Calculated mean nearest-neighbour distance, formation energy and density of crystals of four elements

For 12 crystals of four elements, the table lists mean nearest-neighbour distance, formation energy and density as calculated at the rev-vdW-DF2 level in VASP. Unlike the other columns, the mean atomic mass is fixed by the formula.

| crystal | structure | mean nearest-neighbour distance (Å) | formation energy (eV/atom) | density (g/cm³) | mean atomic mass (u) |
|---|---|---|---|---|---|
| Hf2TaNbTe8 | C2/m | 2.827 | -0.5727 | 8.2 | 137.64 |
| GaTlTeSe | Cm | 2.614 | -0.2402 | 7.1 | 120.17 |
| Pt5TeSe8S | P3m1 | 2.542 | -0.3725 | 9.5 | 117.79 |
| HfPt2SnSe8 | P2/m | 2.578 | -0.5672 | 7.8 | 109.93 |
| TiTaTe2Se2 | P-6m2 | 2.695 | -0.6755 | 7.3 | 106.99 |
| YbGeAsCl | R3m | 2.660 | -1.2453 | 5.9 | 89.01 |
| ReW2MoS8 | Pmm2 | 2.405 | -0.8464 | 7.0 | 75.53 |
| Si2Ge2Se7S | Cm | 2.463 | -0.2499 | 4.9 | 65.52 |
| MnZnPBr | R3m | 2.519 | -0.2817 | 4.7 | 57.80 |
| Ti5Ge3Sn3C5 | P3m1 | 2.190 | 0.2753 | 5.2 | 54.59 |
| Al2B4P3N3 | Amm2 | 1.666 | -0.3387 | 2.3 | 19.35 |
| AsP2H5O10 | P-1 | 1.262 | -1.5589 | 2.9 | 16.77 |

Hf2TaNbTe8 has the largest mean nearest-neighbour distance in the table, at 2.827 Å, and AsP2H5O10 the smallest, at 1.262 Å. I see a general tendency for mean atomic mass and mean nearest-neighbour distance to increase together. Pt5TeSe8S goes against this. Its mean atomic mass is higher than that of YbGeAsCl (117.79 u against 89.01 u), yet its mean nearest-neighbour distance is smaller (2.542 Å against 2.660 Å).